Here are maximum atomic spin moment and density of states near the Fermi level for 13 films with (10-10) faces. Every value was calculated with PBE, using Quantum ESPRESSO.

| crystal | crystal structure | film | max. spin moment of an atom (μB) | DOS within 0.2 eV of the Fermi level (states/eV per atom) |
|---|---|---|---|---|
| Mn3Zn3Te4Se2(10-10) | – | 11 Å, Se at the surface | 4.212 | 0.31 |
| MnCrSe2(10-10) | P-3m1 | 13.2 Å | 3.990 | 0.56 |
| MnBi(10-10) | NiAs type | 7.5 Å | 3.692 | 0.49 |
| NbMnAs2(10-10) | – | 9 Å, As at the surface | 3.321 | 0.73 |
| FeNi(10-10) | R-3m | 5.1 Å | 2.898 | 1.11 |
| TiFeS2(10-10) | P-3m1 | 11.6 Å | 2.514 | 0.73 |
| CoRh(10-10) | R-3m | 6.1 Å | 2.069 | 1.53 |
| Co2Pd(10-10) | CdI2 type | 4.6 Å | 1.988 | 1.01 |
| NiPd(10-10) | R-3m | 6.2 Å | 0.925 | 1.61 |
| Ni2Pd(10-10) | CdI2 type | 4.6 Å | 0.913 | 1.85 |
| Ni(10-10) | – | 9 Å, Ni at the surface | 0.763 | 1.86 |
| Ni3Cu(10-10) | – | 9 Å, Cu at the surface | 0.727 | 1.62 |
| Ti9Ta2(10-10) | – | 14 Å, Ta at the surface | 0.091 | 1.20 |

Crystals with a larger maximum atomic spin moment mostly have a lower density of states near the Fermi level, though not in every case. Compare Ni2Pd(10-10) with Ti9Ta2(10-10): Ni2Pd(10-10) has the larger maximum atomic spin moment, 0.913 μB against 0.091 μB, while its density of states near the Fermi level of 1.85 states/eV per atom is higher than the 1.20 states/eV per atom of Ti9Ta2(10-10). Averaged over the 4 crystals that contain manganese, the maximum atomic spin moment is 3.804 μB, compared with 1.432 μB for the rest.